### Calculated formation energy, net spin moment per atom outside the frozen 4f shells and volume per atom of crystals that contain manganese

Listed below are the formation energy, net spin moment per atom outside the frozen 4f shells and volume per atom of 12 crystals that contain manganese, as calculated with PBE in VASP. The mean atomic mass is not a result of the calculations. It follows directly from the chemical formula.

| crystal | structure | formation energy (eV/atom) | mean atomic mass (u) | net moment per atom, without frozen 4f (μB) | volume per atom (Å³) |
|---|---|---|---|---|---|
| CsHoMnSe3 | Cmcm | -1.587 | 98.3 | 0.0 | 31.40 |
| Tb2MnFe3Ge4 | P-4m2 | -0.470 | 83.1 | 0.0 | 16.38 |
| Ho3MnCrSe7 | P6_3 | -1.520 | 96.2 | 0.0 | 23.72 |
| DyErMnB2 | Pnma | -0.094 | 81.3 | 0.1 | 17.13 |
| DyMn4Sb12 | Im-3 | -0.089 | 108.4 | 0.3 | 23.80 |
| Pr2MnIn3Pt4 | P2_1/m | -0.684 | 146.2 | 0.4 | 21.07 |
| Dy6Mn8Be15 | R3m | 0.001 | 53.4 | 0.5 | 13.38 |
| NdMn2B2 | Fddd | -0.218 | 55.1 | 0.5 | 13.52 |
| PrV4Mn4Co4 | I4/mmm | -0.069 | 61.6 | 0.6 | 13.36 |
| Er2Mn7P4 | Pmn2_1 | -0.715 | 64.8 | 1.0 | 13.80 |
| NdMn4Co8 | I4/mmm | 0.051 | 64.3 | 1.2 | 12.42 |
| TbMn4Ni | P-62m | 0.215 | 72.9 | 2.3 | 15.85 |

Sorting by volume per atom brings out a trend: the net spin moment per atom outside the frozen 4f shells is mostly smaller where the volume per atom is larger, even if not in every case. Not every pair follows this. DyMn4Sb12 has a larger volume per atom than Tb2MnFe3Ge4, 23.80 Å³ against 16.38 Å³, yet its net spin moment per atom outside the frozen 4f shells is larger: 0.3 μB against 0.0 μB.